# Crystals of three elements: density of states near the Fermi level, Fermi velocity and formation energy

The density of states near the Fermi level, Fermi velocity and formation energy of 14 crystals of three elements are given below. Each value is a calculated result. The calculations used LDA in SIESTA.

| crystal | structure | DOS within 0.2 eV of the Fermi level (states/eV per atom) | mean Fermi velocity (×10⁵ m/s) | formation energy (eV/atom) |
|---|---|---|---|---|
| CdNiPt2 | C2/m | 0.958 | 3.37 | -0.1332 |
| VGaSn2 | R3m | 0.888 | 3.58 | 0.2586 |
| MgRuP2 | R3m | 0.815 | 3.61 | -0.0263 |
| VGaSi2 | R3m | 0.795 | 4.67 | 0.1577 |
| CrBC | P-6m2 | 0.702 | 3.63 | 0.1628 |
| TaGe2Sb | R3m | 0.571 | 3.76 | 0.2236 |
| WBC | P-6m2 | 0.517 | 5.15 | 0.5731 |
| TaMoC2 | P-6m2 | 0.493 | 3.75 | -0.2949 |
| RuWN | R3m | 0.463 | 3.60 | -0.3149 |
| TaWSi2 | P-6m2 | 0.462 | 4.81 | -0.2226 |
| ZrHfC | R3m | 0.460 | 4.13 | -0.7275 |
| NbRuN2 | P3m1 | 0.400 | 5.12 | -0.7459 |
| LiPd2Sn | Heusler | 0.384 | 8.90 | -0.6536 |
| InAuPd2 | P4/mmm | 0.185 | 6.37 | -0.4630 |

The highest formation energy belongs to WBC, with 0.5731 eV/atom. The lowest belongs to NbRuN2, with -0.7459 eV/atom. The formation energy mostly grows with the density of states near the Fermi level. A few crystals may break this pattern. An exception: CdNiPt2 has a density of states near the Fermi level of 0.958 states/eV per atom, above the 0.517 states/eV per atom of WBC. Its formation energy, -0.1332 eV/atom, is lower than the 0.5731 eV/atom of WBC. MgRuP2 and TaGe2Sb likewise go against the tendency. The density of states near the Fermi level of MgRuP2 (0.815 states/eV per atom) is higher than that of TaGe2Sb (0.571 states/eV per atom). Even so, the formation energy of MgRuP2 (-0.0263 eV/atom) is lower than that of TaGe2Sb (0.2236 eV/atom).